Calculations with PBE+D3(BJ) in VASP gave the distance to the site's neighbours and density of states near the Fermi level shown here for 12 point defects in crystals that contain selenium.

| crystal | crystal structure | defect | mean distance to neighbours (Å) | DOS within 0.4 eV of the Fermi level (states/eV per atom) |
|---|---|---|---|---|
| Hf3Te2Se4 | P-3m1 | Br-doped, cell of 36 atoms | 2.7528 | 0.197 |
| Sn2TeSeS2 | P3m1 | Sb-doped, −0.75% biaxial strain in the (0001) plane, cell of 24 atoms | 2.8630 | 0.268 |
| HfTeSe | P3m1 | 8.33% Bi | 3.0501 | 0.271 |
| TaW3Se8 | P-6m2 | 4.17% P | 2.4201 | 0.287 |
| VW3Se4S4 | P-6m2 | 25% I | 2.8181 | 0.311 |
| ReMoSe2S2 | C2/m | 12.5% Sb | 2.7654 | 0.340 |
| HfTiTe2Se2 | P3m1 | 12.5% As | 2.6175 | 0.362 |
| ZrPtTeSe3 | P3m1 | Sb-doped, cell of 24 atoms | 2.6449 | 0.374 |
| NbWSe2S2 | P3m1 | As-doped, cell of 24 atoms | 2.5755 | 0.416 |
| Mo4Te5Se3 | Pm | 25% In | 2.9576 | 0.493 |
| Zr2Te3Se | P3m1 | 12.5% Nb | 2.8184 | 0.543 |
| NbMoSe4 | P-6m2 | 25% Bi | 2.9819 | 0.659 |

Between distance to the site's neighbours and density of states near the Fermi level there is no evident correlation here. Averaged over the 3 crystals that contain tungsten, the distance to the site's neighbours is 2.6046 Å. Over the others it is 2.8280 Å. For VW3Se4S4 with 25% I and Zr2Te3Se with 12.5% Nb, the distance to the site's neighbours is 2.8181 Å and 2.8184 Å respectively, nearly the same, whereas the density of states near the Fermi level is 0.311 states/eV per atom and 0.543 states/eV per atom.